The table lists formation energies for 14 crystals that contain lanthanum, calculated with PBEsol in GPAW. Mean atomic mass is not a calculated result. It follows from the formula.

```
crystal	mean atomic mass (u)	formation energy (eV/atom)
LaGa2 (P6/mmm)	93	-0.710
LaAgW2Se8 (I-4)	104	-0.366
La2AgPtGe2 (P-6m2)	121	-0.852
LaAl2BiO6 (R32)	50	-2.755
KLaSn2O6 (P4/mmm)	51	-2.217
LaSi2 (I4/mmm)	65	-0.248
LaSn2O6 (I-42m)	52	-1.902
LaVO4 (I4_1/amd)	42	-3.039
LaCo3Si2 (P6/mmm)	62	-0.655
CaLaSn5Pb (Pmmm)	122	-0.531
SrLa2Sn3O9 (P-3m1)	58	-2.194
SrLa2ZrO6 (P2_1/c)	55	-3.283
KLaHfFeO6 (F-43m)	51	-2.549
BaLaCd10 (Pmmm)	117	-0.188
```

A higher formation energy generally goes with a higher mean atomic mass, though not in every case. Compare LaSi2 and La2AgPtGe2: formation energy is -0.248 eV/atom and -0.852 eV/atom, mean atomic mass is 65 u and 121 u. So LaSi2 has the higher formation energy but the lower mean atomic mass. Averaged over the 7 crystals that contain oxygen, formation energy is -2.563 eV/atom. Over the remaining crystals it is -0.507 eV/atom. Formation energy is highest for BaLaCd10, at -0.188 eV/atom, and lowest for SrLa2ZrO6, at -3.283 eV/atom.